Let me start with what is in the table: 11 crystals of space group R3 that contain oxygen and their mean nearest-neighbour distance and elastic constant C12, each value from a MACE calculation with MACE-MPA-0.

| crystal | mean nearest-neighbour distance (Å) | C12 (GPa) |
|---|---|---|
| Hf2InCuO6 | 2.072 | 145 |
| AlGa3O6 | 1.922 | 166 |
| Lu2ScAlO6 | 2.023 | 145 |
| Ti2AgSbO6 | 1.979 | 53 |
| FeCuSn2O6 | 2.074 | 144 |
| AlFe2BiO6 | 2.001 | 129 |
| Sc2Al3In3O12 | 1.971 | 148 |
| ZnPbBi2O6 | 2.157 | 103 |
| LuGa3O6 | 1.974 | 157 |
| Al2GeSnO6 | 1.956 | 147 |
| LuGaIn2O6 | 2.073 | 139 |

Of all the crystals here, AlGa3O6 gives the highest elastic constant C12, 166 GPa, and Ti2AgSbO6 the lowest elastic constant C12, 53 GPa. There's a trend here: go to a higher elastic constant C12 and the mean nearest-neighbour distance tends to be smaller. One exception is FeCuSn2O6 against Ti2AgSbO6: FeCuSn2O6 has the higher elastic constant C12 (144 GPa against 53 GPa), yet its mean nearest-neighbour distance is larger, 2.074 Å against 1.979 Å. Look also at Hf2InCuO6 and AlFe2BiO6. With 145 GPa against 129 GPa, Hf2InCuO6 has the higher elastic constant C12, but its mean nearest-neighbour distance of 2.072 Å is larger than the 2.001 Å of AlFe2BiO6, so this pair breaks the tendency as well. The 3 crystals that contain gallium have a mean elastic constant C12 of 154 GPa, and the rest a mean of 127 GPa.